**Table of elastic constant C11 and basal-plane phonon-limited resistivity at 300 K for crystals of space group R3m that contain carbon**

The 11 crystals of space group R3m that contain carbon in the table come with their elastic constant C11 and basal-plane phonon-limited resistivity at 300 K. These are PBEsol results from the unnamed code.

| crystal | C11 (GPa) | basal-plane phonon-limited resistivity at 300 K (μΩ cm) |
|---|---|---|
| ZrHfC | 295.6 | 19.2 |
| ZrVC | 296.3 | 30.5 |
| HfTiC | 312.8 | 21.9 |
| TaVC2 | 323.7 | 28.0 |
| NbVCS | 356.2 | 20.4 |
| V2AlC | 362.2 | 12.0 |
| HfVMoC2 | 448.6 | 21.7 |
| HfVWC2 | 465.3 | 20.5 |
| TaVMoC2 | 486.7 | 35.4 |
| TaVWC2 | 507.5 | 40.5 |
| WMoC | 519.9 | 10.7 |

Sorting by basal-plane phonon-limited resistivity at 300 K does not bring any clear order into the elastic constant C11.